For 6 crystals of the NiAs type that contain carbon we calculated the densities with PBE in the unnamed code, and the table collects the results. Unlike the other columns, the mean atomic mass is fixed by the formula alone.

```
crystal  mean atomic mass (u)  density (g/cm³)
SiC                     20.05              3.7
WC                      97.93             15.3
HfC                     95.25             12.6
ZrC                     51.62              6.6
AlC                     19.50              3.3
TiC                     29.94              4.9
```

Every crystal holds the same place in the ranking by mean atomic mass as in the ranking by density. The density spans from 3.3 g/cm³ for AlC up to 15.3 g/cm³ for WC.